**Calculated change in volume per atom and substitution energy of point defects in crystals that contain gold**

For this numerical experiment the change in volume per atom and substitution energy of 8 point defects in crystals that contain gold were calculated with PET-OMat-S, using UPET 0.3.1, and the results are collected in the following table.

| crystal | crystal structure | defect | change in volume (%) | substitution energy (eV) |
|---|---|---|---|---|
| AuPt | WC type | Li-doped, cell of 36 atoms | −0.904 | −1.80 |
| Zr3Au | Pm-3n | Ni-doped, cell of 32 atoms | −0.814 | 1.17 |
| LuAl7Au3 | R-3c | Li-doped, cell of 44 atoms | −0.184 | 1.86 |
| Cu3AuSn4 | P-3m1 | Mn-doped, cell of 32 atoms | −0.173 | 0.39 |
| AuSn2 | Pbca | Sb-doped, cell of 24 atoms | 0.200 | 0.02 |
| Au | hcp | Cd-doped, cell of 36 atoms | 0.369 | −0.65 |
| Cu3Au | Cu3Au type | Cd-doped, cell of 32 atoms | 0.546 | 0.53 |
| Ta3Au | Pm-3n | Zr-doped, cell of 32 atoms | 0.624 | −0.23 |

Within the table, Zr-doped Ta3Au has the largest change in volume per atom, at 0.624 %, while Li-doped AuPt has the smallest, at −0.904 %. The values of change in volume per atom give no useful indication of the substitution energy within this set of crystals.

The defects carry no charge, and their energies assume that atoms are exchanged with the pure elements.